**A table of density and volume per atom for crystals with the rutile structure**

We begin with a table of 9 crystals with the rutile structure and their density and volume per atom. The values come from calculations with PBEsol, carried out in VASP.

<table>
<tr><th>crystal</th><th>density (g/cm³)</th><th>volume per atom (Å³)</th></tr>
<tr><td>Pt2Rh</td><td>13.9</td><td>19.6</td></tr>
<tr><td>Zr2O</td><td>7.0</td><td>15.6</td></tr>
<tr><td>SnO2</td><td>6.8</td><td>12.2</td></tr>
<tr><td>ZnSe2</td><td>5.6</td><td>21.9</td></tr>
<tr><td>CrO2</td><td>5.0</td><td>9.3</td></tr>
<tr><td>VO2</td><td>4.8</td><td>9.6</td></tr>
<tr><td>TiO2</td><td>4.3</td><td>10.3</td></tr>
<tr><td>MgSe2</td><td>4.2</td><td>24.2</td></tr>
<tr><td>MnF2</td><td>4.0</td><td>13.0</td></tr>
</table>

Knowing the volume per atom of a crystal here tells us little about its density. A useful relation here is that the density is the mean atomic mass divided by the volume per atom, where mass in u divided by volume in Å³, times 1.6605, gives g/cm³. Of all the crystals listed, MgSe2 has the largest volume per atom, at 24.2 Å³. The smallest volume per atom belongs to CrO2, at 9.3 Å³. The 5 crystals that contain oxygen have a mean volume per atom of 11.4 Å³, while the others average 19.7 Å³.